The table lists the density, formation energy, transverse speed of sound and shear modulus of 20 crystals that contain zinc. All values come from calculations with PET-MAD-S 1.6 in UPET 0.3.1.

```json
[
  {"crystal": "ZnBeGeSnP4", "structure": "Aem2", "density (g/cm³)": 4.03, "formation energy (eV/atom)": -0.2510, "transverse speed of sound (km/s)": 3.41, "shear modulus (GPa)": 46.8},
  {"crystal": "ZnGeAsP", "structure": "I2_12_12_1", "density (g/cm³)": 4.76, "formation energy (eV/atom)": -0.2544, "transverse speed of sound (km/s)": 3.00, "shear modulus (GPa)": 42.9},
  {"crystal": "Sc2ZnPd", "structure": "Heusler", "density (g/cm³)": 6.01, "formation energy (eV/atom)": -0.6759, "transverse speed of sound (km/s)": 2.55, "shear modulus (GPa)": 39.0},
  {"crystal": "SrZnNF", "structure": "P4/nmm", "density (g/cm³)": 5.42, "formation energy (eV/atom)": -1.7932, "transverse speed of sound (km/s)": 2.33, "shear modulus (GPa)": 29.6},
  {"crystal": "Zn6Se5S", "structure": "Cm", "density (g/cm³)": 5.10, "formation energy (eV/atom)": -0.8884, "transverse speed of sound (km/s)": 2.40, "shear modulus (GPa)": 29.3},
  {"crystal": "Zn4TeSe3", "structure": "Pmm2", "density (g/cm³)": 5.39, "formation energy (eV/atom)": -0.7897, "transverse speed of sound (km/s)": 2.29, "shear modulus (GPa)": 28.4},
  {"crystal": "MgSc4ZnSe8", "structure": "F-43m", "density (g/cm³)": 4.39, "formation energy (eV/atom)": -1.7451, "transverse speed of sound (km/s)": 2.51, "shear modulus (GPa)": 27.6},
  {"crystal": "CaHfZnIr", "structure": "F-43m", "density (g/cm³)": 10.51, "formation energy (eV/atom)": -0.3769, "transverse speed of sound (km/s)": 1.58, "shear modulus (GPa)": 26.1},
  {"crystal": "CaZn2AsP", "structure": "P2/m", "density (g/cm³)": 4.26, "formation energy (eV/atom)": -0.5027, "transverse speed of sound (km/s)": 2.46, "shear modulus (GPa)": 25.8},
  {"crystal": "Zn3As2P4", "structure": "P-43m", "density (g/cm³)": 4.36, "formation energy (eV/atom)": 0.0895, "transverse speed of sound (km/s)": 2.20, "shear modulus (GPa)": 21.2},
  {"crystal": "MgZnTeSe", "structure": "Pmm2", "density (g/cm³)": 4.45, "formation energy (eV/atom)": -0.9712, "transverse speed of sound (km/s)": 2.12, "shear modulus (GPa)": 20.0},
  {"crystal": "ZnHg2S3", "structure": "Imm2", "density (g/cm³)": 6.57, "formation energy (eV/atom)": -0.4828, "transverse speed of sound (km/s)": 1.68, "shear modulus (GPa)": 18.6},
  {"crystal": "Ca4ZnBi", "structure": "P4mm", "density (g/cm³)": 3.75, "formation energy (eV/atom)": -0.4755, "transverse speed of sound (km/s)": 2.19, "shear modulus (GPa)": 17.9},
  {"crystal": "Zn2Cd4Te5Se", "structure": "Pmm2", "density (g/cm³)": 5.64, "formation energy (eV/atom)": -0.6058, "transverse speed of sound (km/s)": 1.74, "shear modulus (GPa)": 17.1},
  {"crystal": "ZnCd2HgTe2Se2", "structure": "Pc", "density (g/cm³)": 6.18, "formation energy (eV/atom)": -0.5744, "transverse speed of sound (km/s)": 1.63, "shear modulus (GPa)": 16.5},
  {"crystal": "ZnHg2Te3", "structure": "Imm2", "density (g/cm³)": 7.13, "formation energy (eV/atom)": -0.3365, "transverse speed of sound (km/s)": 1.49, "shear modulus (GPa)": 15.9},
  {"crystal": "ZnCd2HgTe2Se2", "structure": "Pm", "density (g/cm³)": 6.17, "formation energy (eV/atom)": -0.5687, "transverse speed of sound (km/s)": 1.60, "shear modulus (GPa)": 15.9},
  {"crystal": "ZnGa8Pt", "structure": "C222", "density (g/cm³)": 7.35, "formation energy (eV/atom)": -0.1255, "transverse speed of sound (km/s)": 1.46, "shear modulus (GPa)": 15.7},
  {"crystal": "CsYZnTe3", "structure": "Cmcm", "density (g/cm³)": 5.07, "formation energy (eV/atom)": -1.3515, "transverse speed of sound (km/s)": 1.62, "shear modulus (GPa)": 13.4},
  {"crystal": "Rb2K2ZnP2", "structure": "R3m", "density (g/cm³)": 2.47, "formation energy (eV/atom)": -0.5173, "transverse speed of sound (km/s)": 1.81, "shear modulus (GPa)": 8.1}
]
```

No crystal here exceeds ZnBeGeSnP4 in transverse speed of sound (3.41 km/s), and none falls below ZnGa8Pt (1.46 km/s). As a rule, the transverse speed of sound is higher where the shear modulus is higher, with some exceptions.

CaHfZnIr runs against this trend. Its shear modulus is higher than that of Rb2K2ZnP2 (26.1 GPa against 8.1 GPa), yet its transverse speed of sound is lower (1.58 km/s against 1.81 km/s). CaHfZnIr and CaZn2AsP have nearly the same shear modulus (26.1 GPa and 25.8 GPa) but clearly different transverse speeds of sound (1.58 km/s and 2.46 km/s).